Calculations with VASP at the PBEsol level supply the volume per atom, formation energy and density of the 15 crystals of four elements assembled in the table. Unlike the other entries, the mean atomic mass is taken from the formula rather than from the calculations.

```
crystal,mean atomic mass (u),volume per atom (Å³),formation energy (eV/atom),density (g/cm³)
Cd3HgTe2Se2 (P3m1),118.87,31.32,-0.379,6.30
CaH12I2O6 (P321),19.14,11.67,-1.236,2.72
La2ScFeSe6 (Fm-3m),85.24,22.80,-1.216,6.21
GaB2AsN2 (P3m1),32.38,10.33,-0.133,5.20
HfSnPb2O6 (Pmm2),80.76,13.86,-2.073,9.67
Sb2PIO (P4/nmm),83.48,25.53,-0.541,5.43
Ba3Zr3Sn2C2 (P-4m2),94.71,25.06,-0.002,6.27
ScRu2BiO6 (P4/mmm),55.21,11.71,-1.204,7.83
Co2NiRuSi8 (Cm),41.86,13.15,-0.502,5.28
In2Au2Te3S (C2),129.81,29.54,-0.188,7.30
CaLaNi2S6 (Fm-3m),48.87,17.92,-0.924,4.53
Hf2SiGeO8 (Immm),48.81,10.50,-2.853,7.72
TaNb3Bi2As2 (Pmm2),128.43,19.81,-0.140,10.77
Ca6SiGeO2 (Imm2),37.32,20.43,-1.595,3.03
Ti3NbAl6Ni2 (P2/m),42.98,14.59,-0.451,4.89
```

Taken together, the entries show the mean atomic mass growing with the density in most cases, so that a higher density mostly goes with a higher mean atomic mass. A counterexample is provided by HfSnPb2O6, whose density is higher than that of Cd3HgTe2Se2 (9.67 g/cm³ against 6.30 g/cm³) while its mean atomic mass is lower (80.76 u against 118.87 u).

The atoms of Cd3HgTe2Se2 are heavier on average than those of HfSnPb2O6, yet Cd3HgTe2Se2 is the less dense crystal. The explanation lies in the volume per atom, which is 31.32 Å³ for Cd3HgTe2Se2 and only 13.86 Å³ for HfSnPb2O6. Likewise, ScRu2BiO6 has a higher density than Ba3Zr3Sn2C2, with 7.83 g/cm³ against 6.27 g/cm³, but its mean atomic mass of 55.21 u is nonetheless lower than that of Ba3Zr3Sn2C2, which is 94.71 u. Since density is the mean atomic mass divided by the volume per atom, the lower density of Ba3Zr3Sn2C2 relative to ScRu2BiO6 despite its heavier atoms is accounted for by their larger volume per atom, 25.06 Å³ against 11.71 Å³. For the 3 crystals that contain calcium, the mean density comes to 3.43 g/cm³, and for the remaining crystals to 6.91 g/cm³.